Distance to the site's neighbours and substitution energy results for silver-doped crystals

This record gives calculated distance to the site's neighbours and substitution energy for 10 silver-doped crystals. The calculations were run in UPET with PET-OMat-S.

| crystal | crystal structure | defect | mean distance to neighbours (Å) | substitution energy (eV) |
|---|---|---|---|---|
| ZnS | R3m | Ag-doped, cell of 32 atoms | 2.48 | 2.0 |
| TiReSi | P-62m | Ag-doped, cell of 27 atoms | 2.52 | 1.8 |
| VPt3 | Cu3Au type | Ag-doped, cell of 32 atoms | 2.80 | 1.2 |
| MgAuPd6 | P4/mmm | Ag-doped, cell of 32 atoms | 2.84 | 0.1 |
| SnSe | rock salt | Ag-doped, cell of 32 atoms | 2.97 | 0.6 |
| La3BePS4 | P-43m | Ag-doped, cell of 36 atoms | 2.42 | 2.3 |
| ZnCdO2 | P3m1 | Ag-doped, cell of 32 atoms | 2.23 | 2.7 |
| Zn3CdSO3 | Pm | Ag-doped, +1.5% biaxial strain in the (001) plane, cell of 32 atoms | 2.39 | 2.0 |
| ThGaIr | P-62m | Ag-doped, cell of 27 atoms | 3.02 | 1.8 |
| TaNbRu6 | P4/mmm | Ag-doped, cell of 32 atoms | 2.81 | 0.9 |

A higher substitution energy mostly went together with a smaller distance to the site's neighbours. The trend did not hold for Ag-doped ThGaIr compared with Ag-doped TaNbRu6. Although Ag-doped ThGaIr had the higher substitution energy (1.8 eV versus 0.9 eV), its distance to the site's neighbours (3.02 Å) was larger than that of Ag-doped TaNbRu6 (2.81 Å). Averaged over the 3 crystals that contain zinc, the substitution energy was 2.2 eV. For the rest it was 1.2 eV. The substitution energy ranged from 0.1 eV for Ag-doped MgAuPd6 to 2.7 eV for Ag-doped ZnCdO2. The energies listed were for neutral defects, referenced to the pure elements as the source and sink of atoms.